The table below lists the work function and surface energy of 12 films that contain ruthenium, all calculated with PBE in Quantum ESPRESSO 7.5.

```json
[
  {"crystal": "NiCuRu(110)", "crystal structure": "I4mm", "film": "3.7 Å", "work function (eV)": 4.85, "surface energy (J/m²)": 2.1},
  {"crystal": "Ag2Ru(111)", "crystal structure": "antifluorite", "film": "14.4 Å", "work function (eV)": 4.81, "surface energy (J/m²)": 0.8},
  {"crystal": "RuTeSe(100)", "crystal structure": "Pmn2_1", "film": "7.9 Å", "work function (eV)": 4.81, "surface energy (J/m²)": 1.0},
  {"crystal": "RuGe(110)", "crystal structure": "CsCl type", "film": "12.9 Å", "work function (eV)": 4.77, "surface energy (J/m²)": 1.3},
  {"crystal": "NbRu3(111)", "crystal structure": "Cu3Au type", "film": "6.7 Å", "work function (eV)": 4.69, "surface energy (J/m²)": 2.3},
  {"crystal": "TaAlCoRu(110)", "crystal structure": "P4mm", "film": "4.4 Å", "work function (eV)": 4.66, "surface energy (J/m²)": 2.0},
  {"crystal": "NiRuGe2(010)", "crystal structure": "Pmn2_1", "film": "17.0 Å", "work function (eV)": 4.49, "surface energy (J/m²)": 2.2},
  {"crystal": "RuGeS(100)", "crystal structure": "Pmn2_1", "film": "4.5 Å", "work function (eV)": 4.48, "surface energy (J/m²)": 1.4},
  {"crystal": "TiNbRu2(110)", "crystal structure": "P4/mmm", "film": "8.7 Å", "work function (eV)": 4.44, "surface energy (J/m²)": 2.3},
  {"crystal": "Al2Ru(110)", "crystal structure": "I4/mmm", "film": "8.9 Å", "work function (eV)": 4.43, "surface energy (J/m²)": 1.7},
  {"crystal": "TaRuN(100)", "crystal structure": "P4/nmm", "film": "4.5 Å", "work function (eV)": 4.33, "surface energy (J/m²)": 2.7},
  {"crystal": "MgRuN2(11-20)", "crystal structure": "R3m", "film": "6.5 Å", "work function (eV)": 3.88, "surface energy (J/m²)": 0.6}
]
```

The two ends of the range in work function are marked by NiCuRu(110), with 4.85 eV, and by MgRuN2(11-20), with 3.88 eV. No clear relation between the work function and the surface energy is apparent in this table.